We worked through 7 sheets that contain tellurium in VASP, computing the work function and density of states near the Fermi level of each with r2SCAN, and the results went into the table below. We did not relax the structures in these runs. That had been done beforehand with r2SCAN+D3(BJ).

| crystal | form | work function (eV) | DOS within 0.2 eV of the Fermi level (states/eV per atom) |
|---|---|---|---|
| PtTe | 3 layers | 4.700 | 0.46 |
| TiTe2 | single layer | 4.917 | 0.41 |
| In2Te3 | single layer | 5.601 | 0.33 |
| SnTeS | 2 layers | 5.016 | 0.25 |
| HfTe2 | single layer | 4.765 | 0.19 |
| WTe2 | single layer | 4.614 | 0.13 |
| ZrHfTe2Se2 | single layer | 4.998 | 0.11 |

For work function, the range ran from 4.614 eV for WTe2 up to 5.601 eV for In2Te3. Between density of states near the Fermi level and work function we found no clear relation in this table.